Films that contain bismuth compared by surface energy and mean nearest-neighbour distance

Using UPET with PET-OMAD-S, surface energy and mean nearest-neighbour distance were calculated for 7 films that contain bismuth. The table gives the results.

```
crystal,crystal structure,film,surface energy (J/m²),mean nearest-neighbour distance (Å)
TiAlBi2O6(11-20),R-3,5.5 Å,0.496,1.8904
Bi2Sb2Te3S3(010),Cm,4.1 Å,0.224,2.5763
Pd2PtBi3(11-20),R-3c,3.7 Å,0.607,2.7374
Zr2GaBi(010),Amm2,7.8 Å,1.455,2.7970
ScBi(110),rock salt,10.5 Å,1.013,2.9221
LuBi(001),rock salt,15.5 Å,0.338,3.0523
Ba3SrBi2(100),Immm,5.3 Å,0.227,3.4252
```

Here the mean nearest-neighbour distance gives no useful hint about the surface energy. At 3.4252 Å, the mean nearest-neighbour distance of Ba3SrBi2(100) is the largest in the set, while TiAlBi2O6(11-20) sits at the bottom with 1.8904 Å.